Calculated net spin moments per atom of crystals that contain iron

For this numerical experiment the net spin moments per atom of 20 crystals that contain iron were calculated with PW91, using FLEUR MaX-R8.1, and the results are collected in the following table. As a preliminary step, the crystal structures had been relaxed with PBEsol, and these structures were then used unchanged. The mean atomic mass is included for comparison. It follows from the formula and is not an outcome of the calculations.

```json
[
  {"crystal": "Fe3Si (Pm-3n)", "net moment per atom (μB)": 1.50, "mean atomic mass (u)": 48.9},
  {"crystal": "AlFeCo2 (Heusler)", "net moment per atom (μB)": 1.24, "mean atomic mass (u)": 50.2},
  {"crystal": "TiFeRuBiO6 (R3)", "net moment per atom (μB)": 0.50, "mean atomic mass (u)": 51.0},
  {"crystal": "Fe2CoNi (R-3m)", "net moment per atom (μB)": 1.75, "mean atomic mass (u)": 57.3},
  {"crystal": "Fe2Co5Ni (P4/mmm)", "net moment per atom (μB)": 1.67, "mean atomic mass (u)": 58.1},
  {"crystal": "Fe2Co2Ni7Cu (P-4m2)", "net moment per atom (μB)": 1.03, "mean atomic mass (u)": 58.7},
  {"crystal": "Fe3Ge (Fm-3m)", "net moment per atom (μB)": 1.29, "mean atomic mass (u)": 60.0},
  {"crystal": "Mn2FeNi12Pd (Pmmm)", "net moment per atom (μB)": 1.01, "mean atomic mass (u)": 61.0},
  {"crystal": "YFe5 (P6/mmm)", "net moment per atom (μB)": 1.46, "mean atomic mass (u)": 61.4},
  {"crystal": "Fe2CoNi4Pd (Pmmm)", "net moment per atom (μB)": 1.28, "mean atomic mass (u)": 64.0},
  {"crystal": "FeCo3Ni3Pd (P-4m2)", "net moment per atom (μB)": 1.20, "mean atomic mass (u)": 64.4},
  {"crystal": "Fe2Co2NiPd (P3m1)", "net moment per atom (μB)": 1.56, "mean atomic mass (u)": 65.8},
  {"crystal": "FeCoNiPd (Pmmm)", "net moment per atom (μB)": 1.38, "mean atomic mass (u)": 70.0},
  {"crystal": "FeCoPd (P3m1)", "net moment per atom (μB)": 1.55, "mean atomic mass (u)": 73.7},
  {"crystal": "Fe4Ni3Pt (I4/mmm)", "net moment per atom (μB)": 1.59, "mean atomic mass (u)": 74.3},
  {"crystal": "MnFeNi5Pt (Imma)", "net moment per atom (μB)": 1.21, "mean atomic mass (u)": 74.9},
  {"crystal": "Fe2Co2Ni2PdPt (Pmmm)", "net moment per atom (μB)": 1.38, "mean atomic mass (u)": 81.1},
  {"crystal": "Fe2CoPt (Pmm2)", "net moment per atom (μB)": 1.81, "mean atomic mass (u)": 91.4},
  {"crystal": "Fe3CoNi5Pt3 (Pmm2)", "net moment per atom (μB)": 1.21, "mean atomic mass (u)": 92.1},
  {"crystal": "Fe2PdPt (Pmm2)", "net moment per atom (μB)": 1.59, "mean atomic mass (u)": 103.3}
]
```

At the upper end of the net spin moment per atom values stands Fe2CoPt with 1.81 μB, and at the lower end stands TiFeRuBiO6 with 0.50 μB. In the present set, the net spin moment per atom varies without any clear dependence on the mean atomic mass. Although the mean atomic mass is almost identical for Fe2CoPt (91.4 u) and Fe3CoNi5Pt3 (92.1 u), their net spin moment per atom differs markedly, at 1.81 μB against 1.21 μB.